## Calculated substitution energy and change in volume per atom of tungsten-doped crystals

The table lists the substitution energy and change in volume per atom of 7 tungsten-doped crystals, calculated with PBEsol in the unnamed code.

| crystal | crystal structure | defect | substitution energy (eV) | change in volume (%) |
|---|---|---|---|---|
| BaMoO4 | I4_1/a | W-doped, cell of 24 atoms | -0.604 | 0.124 |
| Sc7P3 | P6_3mc | W-doped, cell of 40 atoms | 0.819 | -1.455 |
| TaMo | Cmmm | W-doped, cell of 32 atoms | -0.042 | -0.337 |
| TiC | rock salt | W-doped, cell of 32 atoms | 0.857 | 0.039 |
| PbS | rock salt | W-doped, cell of 32 atoms | 3.224 | -2.386 |
| TaNb2C3 | P2/m | W-doped, cell of 24 atoms | 1.633 | -0.622 |
| MgMoO4 | C2/m | W-doped, cell of 24 atoms | -0.599 | 0.193 |

The change in volume per atom is largest for W-doped MgMoO4 and smallest for W-doped PbS, at 0.193 % and -2.386 % respectively. The table shows a broad inverse relation between substitution energy and change in volume per atom: a higher substitution energy usually accompanies a smaller change in volume per atom. The trend does not hold for W-doped TiC relative to W-doped Sc7P3: substitution energy 0.857 eV against 0.819 eV, change in volume per atom 0.039 % against -1.455 %. The crystal with the higher substitution energy thus has the larger change in volume per atom. For the 3 members that contain molybdenum, the mean change in volume per atom is -0.007 %. For all other members it is -1.106 %. All defects are taken as neutral, and their energies are for atoms exchanged with the pure elements.